Calculated volume per atom, maximum atomic spin moment and formation energy in crystals of space group P6_3/mmc

Calculated volume per atom, maximum atomic spin moment and formation energy are given here for 10 crystals of space group P6_3/mmc. The method is PBE, and the program is VASP 6.6.1. The mean atomic mass is not a calculated result. It follows from the formula.

```
crystal       volume per atom (Å³)  max. spin moment of an atom (μB)  formation energy (eV/atom)  mean atomic mass (u)
GdZnPb                       24.76                               6.8                       -0.35                143.28
Li2In3Co6Pd2                 14.95                               1.6                        0.01                 71.14
GaFe2B2                       9.83                               1.2                       -0.21                 40.61
LaZnCo2                      16.52                               1.0                       -0.12                 80.54
Hf9NiRu4                     18.86                               0.0                       -0.41                147.81
Y10In3Ni                     28.68                               0.0                       -0.34                 92.30
YVSi3                        16.90                               0.0                       -0.54                 44.82
Hf3V6W4As                    17.32                               0.0                        0.04                117.96
Zr9V3ReSi                    20.02                               0.0                       -0.19                 84.87
Zr9NiRe4                     19.85                               0.0                       -0.29                116.04
```

The table shows a tendency. As the volume per atom grows, the mean atomic mass mostly grows as well. The tendency fails for Y10In3Ni and Hf9NiRu4. The volume per atom is 28.68 Å³ for Y10In3Ni and 18.86 Å³ for Hf9NiRu4. The mean atomic mass is 92.30 u for Y10In3Ni and 147.81 u for Hf9NiRu4, so that of Y10In3Ni is lower. Crystals that contain nickel number 3. Their volume per atom averages 22.46 Å³. The rest average 17.19 Å³. The volume per atom is largest for Y10In3Ni (28.68 Å³). It is smallest for GaFe2B2 (9.83 Å³).

With PBE, calculated volumes are usually slightly larger than experiment. This makes the densities slightly too low.